Below are the minimum direct gap, volume per atom and refractive index of 9 crystals of four elements, each calculated with PBE using VASP.

```
crystal     structure  minimum direct gap (eV)  volume per atom (Å³)  long-wavelength refractive index
Sc2SiGeO7          Cm                    4.482                 12.32                              1.92
La3LuCl4O4       I4mm                    4.178                 19.19                              2.07
LaTi2TaO8       I-4m2                    2.619                 13.40                              2.29
Na2TaNbO6        Pmm2                    2.158                 12.68                              2.27
BaCaZr2O6        Pmm2                    3.549                 14.83                              2.14
Ca2ZrTiO6        Pmm2                    3.154                 13.76                              2.10
Li2TaNbO6        P4/m                    2.388                 11.57                              2.42
KLaSn2O6         Pmm2                    1.672                 13.89                              2.18
TiGe2SnO6         R3m                    1.846                 13.36                              2.41
```

I see a tendency for a higher refractive index to go with a smaller minimum direct gap. It is not without exceptions. Li2TaNbO6 and KLaSn2O6 do not fit the tendency. With 2.42 against 2.18, Li2TaNbO6 has the higher refractive index, while its minimum direct gap of 2.388 eV is larger than the 1.672 eV of KLaSn2O6. Averaged over the 3 crystals that contain tantalum, the refractive index is 2.33, against 2.14 for the rest.